The data set covers 20 films that contain vanadium. For each of them the work function and mean nearest-neighbour distance were calculated in VASP 6.6.1 with PBEsol, and the results are listed in the table.

| crystal | crystal structure | film | work function (eV) | mean nearest-neighbour distance (Å) |
|---|---|---|---|---|
| VAl3(100) | I4/mmm | 3.7 Å | 4.44 | 2.63 |
| VMo3(010) | Cmmm | 8.8 Å | 4.68 | 2.60 |
| VWSi4(110) | C2/m | 5.9 Å | 4.94 | 2.49 |
| VNi2(001) | – | 8 Å, Ni at the surface | 5.00 | 2.46 |
| VP(10-10) | NiAs type | 10.7 Å | 4.81 | 2.33 |
| VCoSi(110) | half-Heusler | 9.5 Å | 4.53 | 2.26 |
| Hf2VCN2(010) | Imm2 | 6.6 Å | 3.12 | 2.12 |
| TaVC2(110) | P4/mmm | 6.5 Å | 3.82 | 2.08 |
| Ta2VC3(010) | Immm | 8.7 Å | 3.83 | 2.08 |
| Ti5VC6(010) | C2/m | 4.5 Å | 3.90 | 2.08 |
| ZrVC2(001) | – | 8 Å, Zr at the surface | 4.37 | 2.05 |
| VWC2(001) | – | 8 Å, W at the surface | 4.49 | 2.02 |
| Ti2VN3(001) | I4/mmm | 12.5 Å | 3.18 | 2.02 |
| NbVC(11-20) | P3m1 | 4.5 Å | 3.58 | 2.01 |
| VWCN(11-20) | R3m | 4.5 Å | 4.66 | 1.99 |
| ZrVN2(10-10) | R-3m | 4.5 Å | 3.87 | 1.97 |
| V2CO(11-20) | R-3m | 4.4 Å | 4.06 | 1.97 |
| VRuO4(100) | Cmmm | 6.5 Å | 5.19 | 1.85 |
| TiVO4(010) | Cmmm | 6.5 Å | 5.19 | 1.84 |
| VO2(100) | P4_2/mnm | 4.5 Å | 5.45 | 1.79 |

No clear trend connects the work function with the mean nearest-neighbour distance here.